**Band gaps for a set of crystals of space group P1**

Calculations with r2SCAN, carried out in GPAW, provide the band gaps of the 12 crystals of space group P1 listed in the table below. Unlike the other columns, the mean atomic mass is not calculated but is determined by the formula alone.

\begin{tabular}{lrr}
\hline
crystal & band gap (eV) & mean atomic mass (u) \\
\hline
Ta3VO10 & 2.31 & 54 \\
AlIn5WO12 & 2.92 & 51 \\
HfTiW2O8 & 0.00 & 60 \\
AlInPO5 & 3.53 & 32 \\
YZn2InSi2N6 & 2.30 & 40 \\
Zr3Hf3O2 & 0.00 & 105 \\
Zr3HfS8 & 1.04 & 59 \\
SrCa3In2Pd4 & 0.00 & 86 \\
Re2MoSe4 & 1.25 & 112 \\
Si6Ge3Sn3N16 & 3.17 & 35 \\
Al5In3As4P4 & 1.76 & 56 \\
CdHg5S6 & 1.60 & 109 \\
\hline
\end{tabular}

Averaged over the 3 crystals that contain hafnium, the band gap is 0.35 eV. For the others, the mean is 2.09 eV. A tendency can be observed for the mean atomic mass to be lower in crystals whose band gap is larger, though not without exceptions. Re2MoSe4 departs from this tendency: its band gap is larger than that of HfTiW2O8 (1.25 eV against 0.00 eV), yet its mean atomic mass is higher (112 u against 60 u).